Crystals of the WC type: calculated lattice parameter c and density of states near the Fermi level

Calculated with SCAN in VASP 6.6.1, the lattice parameter c and density of states near the Fermi level of 11 crystals of the WC type are collected in the table below.

<table>
<tr><th>crystal</th><th>c (Å)</th><th>DOS within 0.2 eV of the Fermi level (states/eV per atom)</th></tr>
<tr><td>TaN</td><td>2.8787</td><td>0.030</td></tr>
<tr><td>NbN</td><td>2.8731</td><td>0.087</td></tr>
<tr><td>HfTe</td><td>3.8282</td><td>0.113</td></tr>
<tr><td>TaAs</td><td>3.4404</td><td>0.139</td></tr>
<tr><td>TaP</td><td>3.2999</td><td>0.148</td></tr>
<tr><td>MoC</td><td>2.8178</td><td>0.196</td></tr>
<tr><td>TiTe</td><td>3.6311</td><td>0.282</td></tr>
<tr><td>NbC</td><td>2.8800</td><td>0.803</td></tr>
<tr><td>HfCu</td><td>4.3075</td><td>0.886</td></tr>
<tr><td>LuTe</td><td>3.9381</td><td>0.957</td></tr>
<tr><td>TiCu</td><td>4.4901</td><td>1.086</td></tr>
</table>

The highest density of states near the Fermi level in the table belongs to TiCu (1.086 states/eV per atom), the lowest to TaN (0.030 states/eV per atom). Lattice parameter c and density of states near the Fermi level tend to rise together here, with some exceptions. One exception: HfTe has the larger lattice parameter c (3.8282 Å against 2.8800 Å for NbC), yet its density of states near the Fermi level (0.113 states/eV per atom) is lower than that of NbC (0.803 states/eV per atom). Similar lattice parameter c does not guarantee similar density of states near the Fermi level: NbN (2.8731 Å, 0.087 states/eV per atom) and NbC (2.8800 Å, 0.803 states/eV per atom) are a case in point. The 3 crystals that contain tantalum have a mean density of states near the Fermi level of 0.106 states/eV per atom. The others average 0.551 states/eV per atom. The series TaN 0.030 states/eV per atom, TaP 0.148 states/eV per atom, TaAs 0.139 states/eV per atom replaces one element by the next one down its group. Density of states near the Fermi level goes up at some steps and down at others.